# Results for crystals of space group P3m1 that contain sulfur: Young's modulus, maximum zone-centre phonon frequency without LO shift, density and Debye temperature

Using UPET with PET-MAD-S 1.6, we computed the Young's modulus, maximum zone-centre phonon frequency without LO shift, density and Debye temperature of 16 crystals of space group P3m1 that contain sulfur. The table gives the values.

| crystal | Young's modulus (GPa) | max. phonon at Γ, no LO shift (cm⁻¹) | density (g/cm³) | elastic Debye temperature (K) |
|---|---|---|---|---|
| Hg4TeSeS2 | 38.5 | 269 | 7.6 | 148.19 |
| Zn2CdHgS4 | 56.6 | 336 | 5.3 | 236.18 |
| Zn5HgTe5S | 57.5 | 303 | 5.9 | 211.69 |
| Cd6TeSeS4 | 42.1 | 292 | 5.1 | 193.24 |
| Zn5Hg3SeS7 | 62.0 | 331 | 5.7 | 238.49 |
| Cd2HgTe2S | 36.8 | 242 | 6.2 | 156.36 |
| Cd6TeSe3S2 | 42.1 | 283 | 5.3 | 186.65 |
| Cd4Te2SeS | 39.9 | 265 | 5.5 | 175.23 |
| In2CS | 82.5 | 550 | 5.4 | 291.18 |
| MgHg7Se2S6 | 37.6 | 350 | 6.9 | 157.78 |
| Mg2Cd4Se3S3 | 44.9 | 371 | 4.4 | 218.68 |
| Cd4TeS3 | 42.5 | 291 | 5.1 | 194.46 |
| InCuSeS | 51.4 | 271 | 5.2 | 224.11 |
| Zn2Be2SeS3 | 109.8 | 624 | 3.8 | 429.36 |
| CdHgS2 | 37.9 | 288 | 6.1 | 170.77 |
| Zn5HgTe3S3 | 64.1 | 321 | 5.6 | 238.95 |

The Debye temperature ranged from 148.19 K for Hg4TeSeS2 to 429.36 K for Zn2Be2SeS3. As a tendency, a higher Young's modulus went with a higher Debye temperature in this table. Comparing Hg4TeSeS2 with MgHg7Se2S6 gave an exception. Hg4TeSeS2 had a higher Young's modulus, 38.5 GPa against 37.6 GPa, and still a Debye temperature that was lower, 148.19 K against 157.78 K. We split the table into the 5 crystals that contain zinc and the rest. Their mean Debye temperatures were 270.93 K and 192.42 K. The calculations did not establish that every crystal here can be made. Several are so far only on paper.